# Calculated minimum optical phonon frequency, Fermi velocity, maximum zone-centre phonon frequency without LO shift and volume per atom of crystals of two elements

The table below listed the minimum optical phonon frequency, Fermi velocity, maximum zone-centre phonon frequency without LO shift and volume per atom of 7 crystals of two elements, all calculated with PBE in CP2K.

| crystal | structure | min. optical phonon at Γ (cm⁻¹) | mean Fermi velocity (×10⁵ m/s) | max. phonon at Γ, no LO shift (cm⁻¹) | volume per atom (Å³) |
|---|---|---|---|---|---|
| Ti2C | R-3m | 262.0 | 2.894 | 632.0 | 13.3 |
| AgMo3 | P4/mmm | 59.4 | 5.309 | 249.9 | 16.3 |
| NbW2 | I4/mmm | 152.5 | 7.972 | 245.0 | 16.7 |
| TiIn | P4/mmm | 159.6 | 3.542 | 226.2 | 19.4 |
| ZnAg3 | Cmmm | -44.3 | 10.632 | 182.6 | 17.1 |
| Al2Sn | antifluorite | 162.3 | 8.045 | 175.4 | 25.2 |
| TiPt3 | Cu3Au type | 101.3 | 2.592 | 170.7 | 15.4 |

The largest volume per atom in the table belonged to Al2Sn, at 25.2 Å³, while Ti2C had the smallest volume per atom, at 13.3 Å³. Crystals with a larger volume per atom mostly had a higher Fermi velocity as well, though the tendency was not strict. For TiIn compared with NbW2, the tendency was reversed. The volume per atom was 19.4 Å³ against 16.7 Å³, while the Fermi velocity was 3.542 ×10⁵ m/s against 7.972 ×10⁵ m/s, so TiIn had the larger volume per atom and still the lower Fermi velocity.

As is usual for PBE, the volumes were probably slightly too large and the densities slightly too low. Some phonon frequencies in the table were given with a minus sign. By convention this marked them as imaginary, and an imaginary frequency showed that the structure was not stable in this form.